## The minimum direct gaps of crystals of space group I-4

The table lists the minimum direct gaps of 10 crystals of space group I-4, calculated with LDA in GPAW. The structures used here come from an earlier relaxation with HSE06. The mean atomic mass is not a result of the calculations. It follows directly from the chemical formula.

```
crystal      minimum direct gap (eV)  mean atomic mass (u)
SiGeO4                          4.79                 27.45
TiSiO4                          4.36                 23.32
SnSiO4                          3.47                 35.13
Li2InBS4                        2.90                 33.47
SiPbO4                          2.37                 49.88
ZnAg2SiS4                       1.55                 54.68
InCu2BS4                        1.12                 47.62
BeAg2SnS4                       0.85                 58.96
Al2CuAuSe4                      0.47                 78.80
CdCuAgSiTe4                     0.15                102.79
```

Of the crystals in the table, SiGeO4 has the largest minimum direct gap (4.79 eV) and CdCuAgSiTe4 has the smallest minimum direct gap (0.15 eV). On the whole, the mean atomic mass and the minimum direct gap move in opposite directions: where the mean atomic mass is higher, the minimum direct gap is mostly smaller. An exception can be seen in SiGeO4 and TiSiO4. With a mean atomic mass of 27.45 u against 23.32 u, SiGeO4 has the higher mean atomic mass, and still its minimum direct gap is larger: 4.79 eV against 4.36 eV for TiSiO4.